# Reading a table of distance to the site's neighbours and change in volume per atom for point defects in crystals that contain sulfur

Each row of the table is one of 9 point defects in crystals that contain sulfur, and the columns give the distance to the site's neighbours and change in volume per atom. These values were obtained by calculation with PBEsol in VASP 6.6.1.

| crystal | crystal structure | defect | mean distance to neighbours (Å) | change in volume (%) |
|---|---|---|---|---|
| Sn2Pb3Se4S | R3m | 8.33% P | 2.885 | -1.038 |
| Mg3TeSeS | P3m1 | Al-doped, cell of 24 atoms | 2.430 | -0.328 |
| Mg6TeSeS4 | P3 | 5.56% Ag | 2.518 | -0.046 |
| Mg3ZnS4 | P-6m2 | Li-doped, cell of 32 atoms | 2.588 | 0.429 |
| Al2CdS4 | I-4 | Si-doped, cell of 35 atoms | 2.183 | 0.508 |
| ZrHfS4 | P2_1/m | In-doped, cell of 24 atoms | 2.662 | 1.138 |
| Cd5Te4S | R3m | I-doped, cell of 30 atoms | 3.022 | 1.765 |
| Mg4HgS5 | R3m | Cl-doped, cell of 30 atoms | 2.768 | 1.829 |
| CuAsS | Pnma | 25% Zn | 2.381 | 2.215 |

The distance to the site's neighbours and the change in volume per atom do not follow each other in any clear way across these crystals. Averaged over the 3 crystals that contain selenium, the change in volume per atom is -0.471 %, compared with 1.314 % for the remaining crystals.